Selected crystals of space group P4mm and their calculated minimum optical phonon frequency, Poisson's ratio, elastic constant C12 and elastic constant C13

Calculations with PET-OMat-S in UPET provided the minimum optical phonon frequency, Poisson's ratio, elastic constant C12 and elastic constant C13 of the 18 crystals of space group P4mm collected in the following table.

| crystal | min. optical phonon at Γ (cm⁻¹) | Poisson's ratio | C12 (GPa) | C13 (GPa) |
|---|---|---|---|---|
| MnFeCoNi | 152.69 | 0.06 | -69.67 | 45 |
| FeCoNi2 | 123.69 | 0.32 | 64.82 | 139 |
| TiTaAlRu | 117.54 | 0.32 | 82.48 | 130 |
| CoNiCuPt | 111.41 | 0.30 | 102.93 | 153 |
| TiNb2Cu6Pt | 50.29 | 0.36 | 106.80 | 136 |
| TiVMnFe | 155.02 | 0.29 | 107.18 | 102 |
| Al3NiCuRh | 113.66 | 0.30 | 120.94 | 125 |
| WMoSi2Ge2 | 131.07 | 0.19 | 124.77 | 85 |
| HfFeCo3Ni3 | 117.30 | 0.30 | 130.47 | 146 |
| Ti2CuRu | 141.31 | 0.32 | 135.54 | 120 |
| HfTiRu3 | 11.65 | 0.34 | 136.76 | 142 |
| Al2Ni2PtRu | 104.27 | 0.35 | 137.54 | 178 |
| Fe2Pd3Pt3 | 83.75 | 0.31 | 144.61 | 140 |
| Al3FeNi3Cu | 116.85 | 0.32 | 163.31 | 133 |
| ZrTaNb2N4 | 64.73 | 0.34 | 281.44 | 152 |
| HfTaNb2N4 | 65.23 | 0.33 | 283.67 | 160 |
| TiTaNb2N4 | 80.85 | 0.32 | 284.44 | 161 |
| TaNbW2CN3 | 54.52 | 0.36 | 353.33 | 182 |

Of all the entries, TiVMnFe shows the highest minimum optical phonon frequency (155.02 cm⁻¹), while HfTiRu3 shows the lowest minimum optical phonon frequency (11.65 cm⁻¹). A higher minimum optical phonon frequency is, for the most part, accompanied by a lower Poisson's ratio.

FeCoNi2 and CoNiCuPt do not follow the tendency. The minimum optical phonon frequency is 123.69 cm⁻¹ for FeCoNi2 and 111.41 cm⁻¹ for CoNiCuPt, so higher for FeCoNi2, while the Poisson's ratio of FeCoNi2 (0.32) is higher than that of CoNiCuPt (0.30). For the crystals TiTaNb2N4 80.85 cm⁻¹, ZrTaNb2N4 64.73 cm⁻¹, HfTaNb2N4 65.23 cm⁻¹, related by substitution of one element down a group of the periodic table, the minimum optical phonon frequency follows no monotonic course.